# Calculated elastic constant C11 and Poisson's ratio of crystals of space group P3m1

The following table summarises the elastic constant C11 and Poisson's ratio of 7 crystals of space group P3m1, each calculated with PET-OMat-S as implemented in UPET 0.3.1.

| crystal | C11 (GPa) | Poisson's ratio |
|---|---|---|
| ZnCd2Hg3Te6 | 56.01 | 0.3099 |
| In4As3P | 86.36 | 0.2754 |
| TiAl3Cu | 148.18 | 0.2825 |
| B3BiSbAs | 202.19 | 0.1942 |
| YAlInN3 | 290.85 | 0.2951 |
| NiPtRu2 | 412.93 | 0.3269 |
| Hf2VCN2 | 450.31 | 0.2296 |

We find no clear connection between the elastic constant C11 and the Poisson's ratio for these crystals. Of all entries, Hf2VCN2 shows the highest elastic constant C11, at 450.31 GPa, while ZnCd2Hg3Te6 shows the lowest elastic constant C11, at 56.01 GPa.

Whether all of these crystals can be made is not something these calculations show, and some exist only on paper.